Computed density, mean nearest-neighbour distance, density of states at the Fermi level and maximum atomic spin moment of crystals that contain cobalt

We calculated the density, mean nearest-neighbour distance, density of states at the Fermi level and maximum atomic spin moment of 10 crystals that contain cobalt with PBE, using the unnamed code, and collected the results in the table below.

```
crystal,structure,density (g/cm³),mean nearest-neighbour distance (Å),DOS at the Fermi level (states/eV per atom),max. spin moment of an atom (μB)
Mn3Co3AsP2,P-62m,7.44,2.305,0.49,2.8
Mn3Co3SbAsP,P-6,7.96,2.341,0.56,2.9
FeCo,CsCl type,8.27,2.464,0.73,2.8
Fe5Co2Ni3,P4/mmm,8.39,2.515,0.88,2.7
Cd4Co3,C2/m,8.69,2.565,0.58,1.5
MgCoAu,Amm2,9.82,2.605,0.67,1.7
Co3Ni2Pd5,Cmmm,10.31,2.640,1.40,2.0
Fe5Co2Pt3,P4/mmm,12.50,2.555,0.78,3.0
ZnCoPdPt,Pmm2,12.59,2.648,0.87,2.0
FeCo4Pt3,I4/mmm,13.94,2.635,1.19,3.0
```

The highest density of states at the Fermi level in the table was found for Co3Ni2Pd5, at 1.40 states/eV per atom, and the lowest for Mn3Co3AsP2, at 0.49 states/eV per atom. The density tended to rise with the density of states at the Fermi level. The tendency did not hold for FeCo compared with Cd4Co3: with a higher density of states at the Fermi level (0.73 states/eV per atom against 0.58 states/eV per atom), FeCo had a lower density, 8.27 g/cm³ against 8.69 g/cm³. For Fe5Co2Ni3 and ZnCoPdPt, the density of states at the Fermi level was almost equal (0.88 states/eV per atom against 0.87 states/eV per atom), whereas the density differed clearly (8.39 g/cm³ against 12.59 g/cm³).

The densities reported here were probably slightly too low, since PBE usually yields volumes slightly larger than measured. The calculations did not show that all of the crystals can be prepared. Some of them exist only on paper.